**Longitudinal speed of sound, shear modulus, Debye temperature and volume per atom for crystals that contain hydrogen**

These are my PET-MAD-S 1.6 results from UPET 0.3.1 for 10 crystals that contain hydrogen, listing the longitudinal speed of sound, shear modulus, Debye temperature and volume per atom of each.

| crystal | structure | longitudinal speed of sound (km/s) | shear modulus (GPa) | elastic Debye temperature (K) | volume per atom (Å³) |
|---|---|---|---|---|---|
| LiAgPdH2 | Cmcm | 3.7 | 21.23 | 266.21 | 10.778 |
| Na4HF3 | Pm-3m | 5.8 | 31.60 | 503.41 | 12.327 |
| Na4H3F | Pm-3m | 5.8 | 24.75 | 512.92 | 12.995 |
| Li4PH | I4_1/a | 7.1 | 22.34 | 596.42 | 14.607 |
| Sr4H3F5 | P-43m | 5.2 | 33.57 | 387.05 | 16.170 |
| Cs2LiGaH4F2 | C2/m | 3.1 | 11.98 | 229.19 | 16.716 |
| BaHF | half-Heusler | 4.2 | 25.41 | 294.36 | 20.089 |
| Hf2Te2H3F | Fmmm | 4.0 | 26.81 | 251.43 | 22.086 |
| Rb3NaH4 | C2 | 3.2 | 9.75 | 226.36 | 23.310 |
| Sr2BiH | P4/mmm | 3.5 | 25.01 | 230.27 | 31.276 |

As a rough trend, the entries with a higher longitudinal speed of sound also have a higher Debye temperature. It doesn't hold for every pair. For Hf2Te2H3F I get a longitudinal speed of sound of 4.0 km/s and a Debye temperature of 251.43 K, for LiAgPdH2 a longitudinal speed of sound of 3.7 km/s and a Debye temperature of 266.21 K, so Hf2Te2H3F has the higher longitudinal speed of sound but its Debye temperature is lower. I get the highest Debye temperature for Li4PH, 596.42 K, and the lowest Debye temperature for Rb3NaH4, 226.36 K.